Computed elastic constant C12, elastic constant C13 and Poisson's ratio for a set of crystals that contain platinum

The table below lists the elastic constant C12, elastic constant C13 and Poisson's ratio of 11 crystals that contain platinum, calculated with PET-OMAD-S in UPET 0.3.1.

```
crystal,C12 (GPa),C13 (GPa),Poisson's ratio
PtRhPb4 (I422),65,62.54,0.37
LuScPt2Bi2 (R3m),69,67.67,0.30
Al4Pt (I4/mmm),79,70.86,0.32
ZnPtTeSe (P4/mmm),108,50.20,0.35
CdPtTeSe (P4/mmm),112,46.16,0.37
CaPt5 (P6/mmm),123,128.47,0.30
Cu2AgPt (R-3m),125,107.79,0.34
LiZnPt2 (P4/mmm),127,129.21,0.33
In2Pt8Bi (P4/mmm),158,153.30,0.37
Ta2PtW (P4/mmm),162,225.93,0.36
Nb3Pt4 (I4/mmm),257,147.22,0.38
```

The elastic constant C13 ranges from 46.16 GPa for CdPtTeSe to 225.93 GPa for Ta2PtW. Sorting the table by elastic constant C13 shows the elastic constant C12 generally increasing as well, with some exceptions. Compare LuScPt2Bi2 with CdPtTeSe: the former has the higher elastic constant C13, at 67.67 GPa against 46.16 GPa, but its elastic constant C12 of 69 GPa is lower than the 112 GPa of CdPtTeSe.